The table lists the maximum gap near the Fermi level, maximum atomic spin moment and distance to the site's neighbours of 19 point defects in crystals that contain arsenic. I calculated all values with r2SCAN in the unnamed code.

| crystal | crystal structure | defect | max. gap near the Fermi level (eV) | max. spin moment of an atom (μB) | mean distance to neighbours (Å) |
|---|---|---|---|---|---|
| Ca2Mg4AsN3 | Cm | La-doped, cell of 30 atoms | 0.3 | 0.063 | 2.82 |
| RbCa2AsSe | I-4m2 | P-doped, cell of 25 atoms | 0.5 | 0.455 | 2.77 |
| Al2GaAsP2 | I-4m2 | 10% Pb | 1.1 | 0.136 | 2.71 |
| Ga2AgAsSe2 | I-4m2 | Sn-doped, cell of 30 atoms | 0.2 | 0.152 | 2.71 |
| MgSnAsP | I2_12_12_1 | Ge-doped, cell of 32 atoms | 0.5 | 0.334 | 2.66 |
| Al5In2As4P3 | R3m | Sn-doped, cell of 42 atoms | 1.2 | 0.163 | 2.64 |
| Al4AsP3 | Amm2 | Sn-doped, cell of 48 atoms | 0.7 | 0.119 | 2.61 |
| Al2CuAsSe2 | I-4m2 | Sb-doped, cell of 30 atoms | 0.8 | 0.167 | 2.57 |
| CdSiAs2 | I-42d | Au-doped, cell of 40 atoms | 0.7 | 0.142 | 2.55 |
| Al6SbAs5 | P3m1 | Ti-doped, cell of 48 atoms | 0.4 | 0.785 | 2.52 |
| Cd2Si2As3P | C2 | Ge-doped, cell of 32 atoms | 0.8 | 0.205 | 2.50 |
| ZnGeAs2 | I-42d | Nb-doped, cell of 40 atoms | 0.6 | 0.650 | 2.50 |
| Mg2AsN3 | Cmc2_1 | Se-doped, cell of 48 atoms | 1.6 | 0.295 | 2.36 |
| Li3AsO4 | Pmn2_1 | Cl-doped, cell of 32 atoms | 2.7 | 0.146 | 2.32 |
| BaNi2As2O8 | R-3 | In-doped, cell of 52 atoms | 2.3 | 1.675 | 2.15 |
| LaAsO4 | I4_1/a | Sn-doped, cell of 24 atoms | 4.4 | 0.146 | 1.96 |
| Zn2CuAs2O8 | P-1 | 6.25% N | 1.1 | 0.692 | 1.79 |
| LuAsO4 | I4_1/amd | Ge-doped, cell of 48 atoms | 4.5 | 0.161 | 1.75 |
| Rb3As5O9 | P31m | Si-doped, cell of 34 atoms | 2.3 | 0.086 | 1.64 |

In this set, In-doped BaNi2As2O8 has the largest maximum atomic spin moment and La-doped Ca2Mg4AsN3 the smallest maximum atomic spin moment, with values of 1.675 μB and 0.063 μB. Knowing the maximum atomic spin moment of a crystal in this set says little about its distance to the site's neighbours. For Sn-doped Al5In2As4P3 the distance to the site's neighbours is 2.64 Å and for Ge-doped LuAsO4 it is 1.75 Å, a clear difference, even though their maximum atomic spin moment values, 0.163 μB and 0.161 μB, are nearly the same.